Maximum atomic spin moment and change in volume per atom of point defects in crystals that contain silicon

This entry gives maximum atomic spin moment and change in volume per atom for 9 point defects in crystals that contain silicon. The values come from PBEsol calculations in GPAW 26.7.0.

| crystal | crystal structure | defect | max. spin moment of an atom (μB) | change in volume (%) |
|---|---|---|---|---|
| SiGeN2O | Cm | 16.7% Al | 0.08 | 2.6 |
| SiGe5N8 | F-43m | 3.12% C | 0.13 | 0.5 |
| FeSi | P2_13 | 12.5% P | 0.17 | -0.4 |
| Si3Ge3N8 | Pm | 12.5% O | 0.20 | 1.4 |
| Co4SiGe3 | R3 | 12.5% Fe, −1% biaxial strain in the (0001) plane | 0.56 | 0.1 |
| TaMnSi | P-62m | Ge-doped, cell of 27 atoms | 0.71 | 0.6 |
| Ru4SiGe3 | R3 | Co-doped, cell of 32 atoms | 0.73 | -0.8 |
| SiGeO4 | Cmmm | V-doped, cell of 24 atoms | 0.96 | 2.8 |
| SiGe2 | Imm2 | Mn-doped, cell of 30 atoms | 3.05 | 0.1 |

- The change in volume per atom of V-doped SiGeO4 is 2.8 %, the largest here. The change in volume per atom of Co-doped Ru4SiGe3 is -0.8 %, the smallest here.
- There is no clear link between change in volume per atom and maximum atomic spin moment here.
- The 3 crystals that contain nitrogen have a mean change in volume per atom of 1.5 %. The others have a mean change in volume per atom of 0.4 %.